We ran r2SCAN+rVV10 calculations in VASP 6.6.1 on 12 crystals of the Cu3Au type, and the table shows the resulting lattice parameter a and Fermi velocity. The mean atomic mass is included for reference and is fixed by the formula, not by any calculation.

| crystal | a (Å) | mean atomic mass (u) | mean Fermi velocity (×10⁵ m/s) |
|---|---|---|---|
| MnCo3 | 3.5930 | 57.9 | 3.2 |
| ZnNi3 | 3.5248 | 60.4 | 3.4 |
| TiZn3 | 3.8678 | 61.0 | 3.8 |
| V3Ag | 3.8425 | 65.2 | 2.4 |
| ZrZn3 | 4.0218 | 71.8 | 4.6 |
| MgPd3 | 3.9188 | 85.9 | 3.3 |
| HfZn3 | 3.9801 | 93.7 | 5.1 |
| Cd3Pd | 4.1889 | 110.9 | 12.5 |
| PtRu3 | 3.8112 | 124.6 | 6.1 |
| HfAg3 | 4.1824 | 125.5 | 3.6 |
| ZnAu3 | 4.0436 | 164.1 | 10.6 |
| YTl3 | 4.7059 | 175.5 | 7.5 |

Of all the crystals in the table, Cd3Pd has the highest Fermi velocity at 12.5 ×10⁵ m/s, while V3Ag has the lowest at 2.4 ×10⁵ m/s. The Fermi velocity and the mean atomic mass broadly move together here, with a higher Fermi velocity typically paired with a higher mean atomic mass. The tendency does not hold for TiZn3 and MgPd3. Although the Fermi velocity of TiZn3 is higher (3.8 ×10⁵ m/s against 3.3 ×10⁵ m/s), its mean atomic mass is lower than that of MgPd3 (61.0 u against 85.9 u).